Computed elastic constant C12 and formation energy for a set of crystals of space group P4/mmm

Calculated values of elastic constant C12 and formation energy are given for 8 crystals of space group P4/mmm. All calculations were carried out in SevenNet 0.13.0 at the SevenNet-0 level.

```
crystal    C12 (GPa)  formation energy (eV/atom)
GaInBi2         38.8                        0.05
Ba2TaSnO6       59.5                       -2.59
GaFe6Sn        125.4                       -0.10
ZrSnPb2O6      127.7                       -1.91
Pt8Bi2Te       142.1                       -0.03
TiTaCo2        171.3                       -0.28
HfV3N4         326.7                       -1.16
TiNbN2         329.6                       -1.36
```

Of all entries, GaInBi2 has the highest formation energy, at 0.05 eV/atom, and Ba2TaSnO6 the lowest, at -2.59 eV/atom. In this table, the formation energy does not follow the elastic constant C12 in any clear way. Of the crystals listed, 3 contain tin. Their mean formation energy is -1.53 eV/atom, against -0.56 eV/atom for the remaining entries.